The table below lists the change in volume per atom and distance to the site's neighbours of 11 boron-doped crystals, all calculated with PBEsol in GPAW.

| crystal | crystal structure | defect | change in volume (%) | mean distance to neighbours (Å) |
|---|---|---|---|---|
| Si5C3 | P-43m | B-doped, cell of 32 atoms | −3.5 | 1.922 |
| Si3Ge | P2/m | B-doped, cell of 32 atoms | −3.0 | 2.062 |
| Ge2Se3S | C2 | B-doped, cell of 36 atoms | −3.5 | 1.989 |
| TaNbC | P3m1 | B-doped, cell of 27 atoms | 0.5 | 2.212 |
| SiGe | zinc blende | B-doped, cell of 32 atoms | −2.7 | 2.122 |
| Cs2SiF6 | Fm-3m | B-doped, cell of 36 atoms | −1.1 | 1.607 |
| SiGe2Sn | P3m1 | B-doped, cell of 36 atoms | −2.6 | 2.172 |
| GeC | rock salt | B-doped, cell of 32 atoms | 1.2 | 2.223 |
| Si4GeC3 | P-43m | B-doped, cell of 32 atoms | −3.8 | 1.920 |
| Ge3C | P-4m2 | B-doped, cell of 32 atoms | 0.6 | 2.110 |
| Si4Ge3 | Imm2 | B-doped, cell of 28 atoms | −3.2 | 2.082 |

Crystals with a larger distance to the site's neighbours tend to have a larger change in volume per atom as well, though this is a tendency and not a strict rule. An exception to watch for is B-doped Si4Ge3. Its distance to the site's neighbours of 2.082 Å is above the 1.607 Å of B-doped Cs2SiF6, and still its change in volume per atom (−3.2 %) is smaller than that of B-doped Cs2SiF6 (−1.1 %). No crystal in the table has a distance to the site's neighbours above that of B-doped GeC (2.223 Å) or below that of B-doped Cs2SiF6 (1.607 Å). For B-doped SiGe the distance to the site's neighbours is 2.122 Å and the change in volume per atom is −2.7 %. For B-doped Ge3C the distance to the site's neighbours is almost the same, 2.110 Å, but the change in volume per atom is 0.6 %.